**Maximum shift of a host atom and outward shift of the neighbours of point defects in crystals that contain phosphorus**

This table lists the maximum shift of a host atom and outward shift of the neighbours of 9 point defects in crystals that contain phosphorus, calculated with GFN1-xTB in tblite.

| crystal | crystal structure | defect | max. shift of a host atom (Å) | mean outward shift of neighbours (Å) |
|---|---|---|---|---|
| Al8As5P3 | Cm | As-on-P antisite (site 2 of 3), cell of 32 atoms | 0.06 | 0.05 |
| Al5GaP6 | Cm | Ga-on-Al antisite (site 1 of 5), cell of 36 atoms | 0.07 | 0.06 |
| Al2GaP3 | Cm | Ga-on-Al antisite (site 4 of 4), cell of 24 atoms | 0.07 | 0.06 |
| In4P3N | P-43m | N vacancy, cell of 31 atoms | 0.23 | -0.23 |
| Al4SbP3 | Cm | P-on-Al antisite (site 4 of 4), cell of 32 atoms | 0.33 | 0.06 |
| In4As3P | R3m | As vacancy (site 1 of 3), cell of 31 atoms | 0.58 | -0.54 |
| Ga4As3P | I-42m | As vacancy (site 2 of 2), cell of 31 atoms | 0.67 | -0.18 |
| In2AsP | R3m | P vacancy (site 2 of 2), cell of 31 atoms | 0.70 | -0.41 |
| Al2AsP | Pm | P vacancy (site 1 of 3), cell of 23 atoms | 0.78 | -0.42 |

As a tendency, the outward shift of the neighbours is smaller for crystals whose maximum shift of a host atom is larger. The tendency does not hold for the P-on-Al antisite in Al4SbP3 and the As-on-P antisite in Al8As5P3. Although the maximum shift of a host atom of the P-on-Al antisite in Al4SbP3 is larger (0.33 Å compared with 0.06 Å), its outward shift of the neighbours, 0.06 Å, is larger than that of the As-on-P antisite in Al8As5P3, 0.05 Å.

A further exception concerns the P vacancy in In2AsP and the As vacancy in In4As3P. The P vacancy in In2AsP has the larger maximum shift of a host atom (0.70 Å against 0.58 Å), yet its outward shift of the neighbours is larger (-0.41 Å against -0.54 Å). Separating the 5 crystals that contain arsenic from the others gives mean values of the maximum shift of a host atom of 0.56 Å and 0.18 Å, respectively. Of the crystals listed, the P vacancy in Al2AsP has the largest maximum shift of a host atom (0.78 Å) and the As-on-P antisite in Al8As5P3 the smallest (0.06 Å).